We calculated the Fermi velocity and density of states near the Fermi level of 10 crystals of three elements with PBE, using Quantum ESPRESSO, and collected the results in the table below. The geometries were taken from an earlier relaxation with PBEsol. The mean atomic mass in the table was obtained directly from the formula and not from the calculations.

| crystal | structure | mean Fermi velocity (×10⁵ m/s) | mean atomic mass (u) | DOS within 0.2 eV of the Fermi level (states/eV per atom) |
|---|---|---|---|---|
| FeAgO2 | R-3m | 1.2 | 48.9 | 0.851 |
| Ti2CoCu | Pm | 2.3 | 54.6 | 0.935 |
| CoNiPt2 | I-4m2 | 3.0 | 126.9 | 1.145 |
| Mn2ZnNi | P4/mmm | 3.2 | 58.5 | 0.676 |
| CuPtIr | P3m1 | 3.4 | 150.3 | 1.291 |
| TaNbC | R3m | 3.7 | 95.3 | 0.654 |
| Cu2AgRh | P4/mmm | 4.6 | 84.5 | 0.602 |
| TiMoN2 | R-3m | 5.4 | 43.0 | 0.540 |
| Al2NiPt | P4/mmm | 7.6 | 76.9 | 0.383 |
| HfTaC2 | P4/mmm | 8.0 | 95.9 | 0.265 |

The highest density of states near the Fermi level in the table was found for CuPtIr, at 1.291 states/eV per atom, and the lowest for HfTaC2, at 0.265 states/eV per atom. A higher Fermi velocity was, as a rule, accompanied by a lower density of states near the Fermi level. The comparison of CuPtIr with FeAgO2 ran counter to this: a Fermi velocity of 3.4 ×10⁵ m/s against 1.2 ×10⁵ m/s came with a density of states near the Fermi level of 1.291 states/eV per atom against 0.851 states/eV per atom, so the density of states near the Fermi level of CuPtIr was higher. For the 3 crystals that contain copper, the mean density of states near the Fermi level came to 0.943 states/eV per atom. For the remaining crystals it came to 0.645 states/eV per atom.